Computed defect formation energy and maximum shift of a host atom for point defects in crystals that contain oxygen

The following table gives the defect formation energy and maximum shift of a host atom for 12 point defects in crystals that contain oxygen. Every entry is the result of a PET-OMat-S+D3(BJ) calculation performed with UPET 0.3.1.

| crystal | crystal structure | defect | defect formation energy (eV) | max. shift of a host atom (Å) |
|---|---|---|---|---|
| MgZn3O4 | P-43m | Mg-on-Zn antisite, cell of 32 atoms | -2.505 | 0.0 |
| SiGeSn2O8 | P2/m | Si-on-Ge antisite, cell of 48 atoms | -2.519 | 0.1 |
| La2O3 | P-3m1 | Cu interstitial, cell of 31 atoms | 3.671 | 0.3 |
| Mg2ZnO3 | P-3m1 | H interstitial, +3% biaxial strain in the (0001) plane, cell of 25 atoms | 2.683 | 0.3 |
| GeO2 | P3_221 | O vacancy, cell of 26 atoms | 0.688 | 0.3 |
| Li2GeTeO6 | R3 | Ge vacancy, cell of 39 atoms | 11.006 | 0.4 |
| CaHfO2F2 | R3m | Ca vacancy, cell of 23 atoms | 10.021 | 0.4 |
| Li2TaNbO6 | R3 | Ta vacancy, cell of 39 atoms | 16.467 | 0.5 |
| ZrGeO4 | Cmmm | Ge vacancy, cell of 23 atoms | 10.257 | 0.7 |
| Sc2Zn2GaInO8 | Cm | Sc vacancy (site 2 of 2), cell of 27 atoms | 11.810 | 0.7 |
| SnO2 | P4_2/mnm | O interstitial, cell of 25 atoms | 4.942 | 0.7 |
| AlGa2InO6 | R3 | Ga interstitial, cell of 41 atoms | 5.910 | 1.4 |

Looking down the table, I see that the crystals with a higher defect formation energy mostly show a larger maximum shift of a host atom too. Consider the Ta vacancy in Li2TaNbO6 and the Ga interstitial in AlGa2InO6. The defect formation energy is 16.467 eV for the Ta vacancy in Li2TaNbO6 and 5.910 eV for the Ga interstitial in AlGa2InO6, so the Ta vacancy in Li2TaNbO6 has the higher defect formation energy. Its maximum shift of a host atom, however, is smaller: 0.5 Å, as against 1.4 Å. A further exception concerns the Ge vacancy in Li2GeTeO6 and the O interstitial in SnO2: the Ge vacancy in Li2GeTeO6 has the higher defect formation energy (11.006 eV against 4.942 eV), yet its maximum shift of a host atom of 0.4 Å is smaller than the 0.7 Å of the O interstitial in SnO2. The highest defect formation energy in the table belongs to the Ta vacancy in Li2TaNbO6 and the lowest to the Si-on-Ge antisite in SiGeSn2O8.